# Calculated formation energy and minimum direct gap of crystals that contain sodium

Below are calculated values of formation energy and minimum direct gap for 9 crystals that contain sodium. The calculations used HSE06 in VASP. Unlike the other columns, the mean atomic mass follows directly from the formula.

| crystal | structure | formation energy (eV/atom) | minimum direct gap (eV) | mean atomic mass (u) |
|---|---|---|---|---|
| Na2CO3 | P6_3/mmc | -1.7938 | 5.0 | 17.66 |
| NaBF4 | Cmcm | -3.0904 | 10.5 | 18.30 |
| NaScS2 | R-3m | -1.9368 | 3.7 | 33.02 |
| NaBeAs | P6_3/mmc | -0.4972 | 2.1 | 35.64 |
| NaCdF3 | cubic perovskite | -2.3619 | 6.5 | 38.48 |
| NaGaS2 | I-42d | -1.0663 | 3.8 | 39.21 |
| NaSr2AuO4 | P4/mmm | -1.8218 | 3.2 | 57.40 |
| Na3AsSe4 | I-43m | -0.8009 | 1.7 | 57.47 |
| NaAlCd2Te4 | I-42m | -0.6903 | 2.0 | 98.15 |

Of all entries, NaBF4 shows the largest minimum direct gap (10.5 eV). The smallest minimum direct gap belongs to Na3AsSe4 (1.7 eV). A larger minimum direct gap usually goes with a lower formation energy here. This is a tendency, not a strict rule. Na2CO3 has a larger minimum direct gap than NaScS2, at 5.0 eV against 3.7 eV. Yet its formation energy is higher, at -1.7938 eV/atom against -1.9368 eV/atom.